## A table of point defects in crystals that contain barium with their gap between filled and empty levels and maximum atomic spin moment

For 6 point defects in crystals that contain barium, the gap between filled and empty levels and maximum atomic spin moment given below were calculated with HSEsol using VASP. Before these calculations, the crystal structures had been relaxed with r2SCAN.

```
crystal        crystal structure                             defect  gap between filled and empty levels (eV)  max. spin moment of an atom (μB)
BaHf2PbO6                   Pmm2                            16.7% N                                       0.0                               0.6
Ba4Zr2HfTiO12               I4mm                            8.33% N                                       1.9                               0.5
Ba2LaTaO6                   Pmm2  Ta interstitial, cell of 31 atoms                                       1.2                               0.4
BaIF                      P4/nmm          S-doped, cell of 24 atoms                                       0.7                               0.4
Ba2I2O                      Ibam          P-doped, cell of 50 atoms                                       1.4                               0.3
Ba2ZnMoO6                  Fm-3m       Zn vacancy, cell of 39 atoms                                       0.0                               0.2
```

In this table, the gap between filled and empty levels and the maximum atomic spin moment show no clear relation.